### Degree of spin polarisation near the Fermi level, density and net spin moment per atom of crystals that contain oxygen

The table lists the degree of spin polarisation near the Fermi level, density and net spin moment per atom of 8 crystals that contain oxygen, calculated with PBEsol in VASP 6.6.1.

| crystal | degree of spin polarisation (%) | density (g/cm³) | net moment per atom (μB) |
|---|---|---|---|
| Ti3GaO6 (R3) | 8.3 | 5.049 | 0.1 |
| Ca2NiCuO6 (P4/mmm) | 54.3 | 4.762 | 0.1 |
| YTiO3 (R-3c) | 67.4 | 5.415 | 0.2 |
| SrZrFe2O6 (R32) | 77.2 | 6.033 | 0.6 |
| BaMn2SnO6 (P4/mmm) | 84.5 | 6.784 | 0.6 |
| NdGaO3 (cubic perovskite) | 100.0 | 7.767 | 0.6 |
| NdAlO3 (cubic perovskite) | 100.0 | 7.073 | 0.6 |
| CaFeO3 (cubic perovskite) | 33.7 | 4.608 | 0.7 |

The density ranges from 4.608 g/cm³ for CaFeO3 to 7.767 g/cm³ for NdGaO3. The degree of spin polarisation near the Fermi level and the density tend to rise together: a higher degree of spin polarisation near the Fermi level usually comes with a higher density. The tendency does not hold for Ca2NiCuO6 and Ti3GaO6. Although Ca2NiCuO6 has a higher degree of spin polarisation near the Fermi level (54.3 % against 8.3 %), its density of 4.762 g/cm³ is lower than the 5.049 g/cm³ of Ti3GaO6.